# Crystals that contain chlorine: refractive index, effective electron mass, effective hole mass and maximum zone-centre phonon frequency without LO shift

Here are 12 crystals that contain chlorine, each with its refractive index, effective electron mass, effective hole mass and maximum zone-centre phonon frequency without LO shift. None of these numbers is measured. They come from PBE calculations that I ran in Quantum ESPRESSO.

```
crystal    structure  long-wavelength refractive index  electron mass (mₑ)  hole mass (mₑ)  max. phonon at Γ, no LO shift (cm⁻¹)
CaCl2       fluorite                             1.757               0.848            0.98                                   186
PbClF       P6_3/mmc                             2.130               0.600            1.06                                   237
LiCl       rock salt                             1.717               0.469            1.19                                   169
BaSrCl4       P4/mmm                             1.698               0.486            1.20                                   196
BaCl2       fluorite                             1.697               0.404            1.27                                   153
PbCl2         rutile                             2.003               0.630            1.36                                   223
NaCl       rock salt                             1.576               0.405            1.37                                   152
CaHClO        P6_3mc                             1.692               0.421            1.41                                  3737
K2BrCl        P4/mmm                             1.548               0.421            1.53                                   131
TlCl     zinc blende                             1.695               0.727            1.74                                    97
Na2HCl          R-3m                             1.664               0.535            2.08                                   643
CsMgCl3     P6_3/mmc                             1.621               0.385            2.37                                   361
```

The highest maximum zone-centre phonon frequency without LO shift in the table belongs to CaHClO, at 3737 cm⁻¹, and the lowest to TlCl, at 97 cm⁻¹. In this table I find no clear connection between the refractive index and the maximum zone-centre phonon frequency without LO shift.